### Calculated lattice parameter a and density for crystals with the rock-salt structure

This table holds lattice parameter a and density for 16 crystals with the rock-salt structure. The values come from LDA calculations run in VASP.

| crystal | a (Å) | density (g/cm³) |
|---|---|---|
| NaH | 4.69 | 1.5 |
| NaB | 5.20 | 1.6 |
| RbCl | 6.38 | 3.1 |
| ScS | 5.11 | 3.8 |
| SrTe | 6.54 | 5.1 |
| GaP | 5.05 | 5.2 |
| GaAs | 5.26 | 6.6 |
| SnAs | 5.67 | 7.0 |
| GaSb | 5.65 | 7.0 |
| AlRu | 4.89 | 7.3 |
| CuI | 5.53 | 7.5 |
| GaN | 4.19 | 7.6 |
| FeAs | 4.73 | 8.2 |
| PbSe | 6.04 | 8.6 |
| TaSb | 5.54 | 11.8 |
| PtSb | 5.44 | 13.1 |

For the lattice parameter a, the two ends of the table are GaN at 4.19 Å and SrTe at 6.54 Å. For these crystals, the density and the lattice parameter a show no evident connection. With a density of 7.5 g/cm³ for CuI and 7.6 g/cm³ for GaN, the two are close in density. Their lattice parameters a, 5.53 Å and 4.19 Å, are clearly apart.